**Band gaps for a set of crystals that contain lead**

The band gaps in this table were calculated for 9 crystals that contain lead with PBE+D3. The calculations were run in CP2K 2026.2. Before these calculations, the structures were relaxed with PBEsol. The mean atomic mass follows from the formula, so it is not a calculated result.

```
crystal               band gap (eV)  mean atomic mass (u)
Cs2Pb2Br3Cl3 (P-4m2)          1.577                 102.6
Cs3KPb2O6 (Pm)                1.645                  79.0
Ag2SnPbS4 (C2/m)              0.000                  83.7
Ga2HgPb2O6 (R-3m)             1.397                  77.3
CsKPbO3 (P2_1/m)              1.535                  71.2
GePb2C (Pmn2_1)               0.000                 124.8
Li8PbO6 (R-3)                 2.690                  23.9
SiSn2Pb (Pmm2)                0.000                 118.2
CsKPb2Br6 (P4/mmm)            1.389                 106.6
```

The mean atomic mass and the band gap tend to move in opposite directions: a higher mean atomic mass usually comes with a smaller band gap. Cs2Pb2Br3Cl3 goes against this trend. Its mean atomic mass is higher than that of Ga2HgPb2O6, 102.6 u against 77.3 u. Yet its band gap is larger, 1.577 eV against 1.397 eV. A further case of this kind is Cs3KPb2O6 compared with CsKPbO3. Although Cs3KPb2O6 has the higher mean atomic mass of the two, at 79.0 u against 71.2 u, its band gap is larger, at 1.645 eV against 1.535 eV. For the 4 crystals in the table that contain oxygen, the mean band gap comes to 1.817 eV. The remaining crystals have a mean of 0.593 eV.

Calculated with PBE+D3, a band gap usually comes out below the measured value. Some of the crystals here exist only on paper, and calculations of this kind cannot show whether all of them can be made.